**Computed shear modulus, birefringence, formation energy and bulk modulus for crystals of three elements**

This table holds shear modulus, birefringence, formation energy and bulk modulus for 9 crystals of three elements, all calculated in the unnamed plane-wave code at the PBEsol level.

```
crystal         structure  shear modulus (GPa)  birefringence, extraordinary less ordinary index  formation energy (eV/atom)  bulk modulus (GPa)
ZnCN2                R-3m                32.97                                             0.865                       -0.03               123.1
NaTaO3                R3c                67.68                                             0.007                       -2.70               136.7
Ca3PbF8             Pm-3m                34.80                                             0.000                       -3.53                82.8
Al4As3P             P-43m                41.08                                             0.000                       -0.47                75.8
BaSnO3   cubic perovskite                96.69                                             0.000                       -2.30               151.2
TiSiO4              F-43m                25.95                                             0.000                       -2.93               116.5
K2Na3I5            I4/mmm                 7.37                                            -0.005                       -1.48                14.3
MgCO3                R-3c                65.76                                            -0.193                       -2.12               110.9
LiTaO2           P6_3/mmc               113.93                                            -1.158                       -2.47               171.2
```

Birefringence is highest for ZnCN2, at 0.865, and lowest for LiTaO2, at -1.158. Birefringence and shear modulus show no clear relation in this table. The 5 crystals that contain oxygen have a mean birefringence of -0.269. The others average 0.215.